Calculations with WC in SIESTA gave the minimum direct gaps of 11 crystals that contain potassium, which are collected in the table. The structures used were those relaxed previously with r2SCAN, a separate method. The mean atomic mass requires no calculation of the kind described here. It is fixed by the formula.

| crystal | structure | mean atomic mass (u) | minimum direct gap (eV) |
|---|---|---|---|
| K2CaC2O6 | R-3m | 21.66 | 4.4 |
| KScSiO4 | P6_3 | 25.16 | 4.5 |
| KYTi2O6 | P4/mmm | 31.97 | 2.0 |
| KYSn2O6 | P4/mmm | 46.14 | 2.1 |
| KYHf2O6 | P4/mmm | 58.10 | 3.3 |
| K4HgP2 | R-3m | 59.85 | 1.1 |
| KAuCl4 | P2_1/c | 62.98 | 1.2 |
| KTaCu2Se4 | Ama2 | 82.88 | 1.7 |
| KCaI3 | cubic perovskite | 91.98 | 3.7 |
| CsKTl2O2 | P-1 | 102.13 | 1.4 |
| KSnI3 | cubic perovskite | 107.70 | 0.2 |

Of all entries, KScSiO4 has the largest minimum direct gap (4.5 eV) and KSnI3 the smallest (0.2 eV). As a tendency, the crystals whose minimum direct gap is larger show a lower mean atomic mass. One departure from this concerns KCaI3 and KYTi2O6. Although the minimum direct gap of KCaI3 is larger, at 3.7 eV against 2.0 eV, its mean atomic mass is higher, at 91.98 u against 31.97 u. Averaged over the 6 crystals that contain oxygen, the minimum direct gap is 3.0 eV, against 1.6 eV for the remaining crystals.